This table brings together 10 crystals of three elements and reports their volume per atom and density, which we compute with SevenNet-l3i5 in SevenNet. Unlike the other columns, the mean atomic mass needs no calculation, since the formula fixes it.

| crystal | structure | mean atomic mass (u) | volume per atom (Å³) | density (g/cm³) |
|---|---|---|---|---|
| InAsF6 | R-3 | 38.0 | 16.4 | 3.85 |
| Al2SiO5 | C2/c | 20.3 | 8.7 | 3.87 |
| ZrAl5C6 | C2/m | 24.8 | 10.6 | 3.90 |
| Zn4Se3S | P-43m | 66.3 | 22.8 | 4.84 |
| Zr3AlC2 | P6_3/mmc | 54.1 | 16.1 | 5.58 |
| Cr2CuSe4 | spinel | 69.1 | 20.1 | 5.70 |
| ZrHfSi4 | F222 | 63.7 | 16.4 | 6.45 |
| ZrMoTe8 | P422 | 120.8 | 31.0 | 6.47 |
| HfTiO4 | P2_1/c | 48.4 | 11.7 | 6.88 |
| ZrHfO4 | P2_1/c | 55.6 | 13.0 | 7.09 |

- The table shows a tendency for the volume per atom to increase along with the mean atomic mass.
- ZrHfO4 and InAsF6 run against this trend: ZrHfO4 has the higher mean atomic mass (55.6 u against 38.0 u), yet its volume per atom is smaller, 13.0 Å³ against 16.4 Å³.
- The volume per atom ranges from 8.7 Å³ for Al2SiO5 to 31.0 Å³ for ZrMoTe8.
- The 3 crystals that contain oxygen have a mean volume per atom of 11.1 Å³, the others one of 19.1 Å³.